Maximum atomic spin moment and maximum gap near the Fermi level computed for point defects in crystals that contain lanthanum

Calculations with PBE in SIESTA 5.4.2 were carried out for 6 point defects in crystals that contain lanthanum, and the resulting maximum atomic spin moment and maximum gap near the Fermi level are tabulated below. The crystal structures were relaxed with r2SCAN before these calculations.

| crystal | crystal structure | defect | max. spin moment of an atom (μB) | max. gap near the Fermi level (eV) |
|---|---|---|---|---|
| LaYO3 | P3m1 | Y vacancy, cell of 29 atoms | 0.6 | 3.72 |
| Ba2LaTaO6 | R-3 | Ba vacancy, cell of 29 atoms | 0.3 | 3.64 |
| LaCl3 | P6_3/m | La vacancy, cell of 23 atoms | 0.4 | 3.48 |
| LaScSi2O7 | C2 | Si vacancy, cell of 32 atoms | 0.9 | 2.62 |
| LaYH6O6 | P-6 | Li interstitial, cell of 29 atoms | 0.1 | 2.91 |
| LaLuF6 | P2/m | Hf-doped, cell of 32 atoms | 0.7 | 6.36 |

The largest maximum atomic spin moment in the table is found for the Si vacancy in LaScSi2O7 (0.9 μB), the smallest for the Li interstitial in LaYH6O6 (0.1 μB). The maximum gap near the Fermi level and the maximum atomic spin moment do not appear to be related in any clear way here.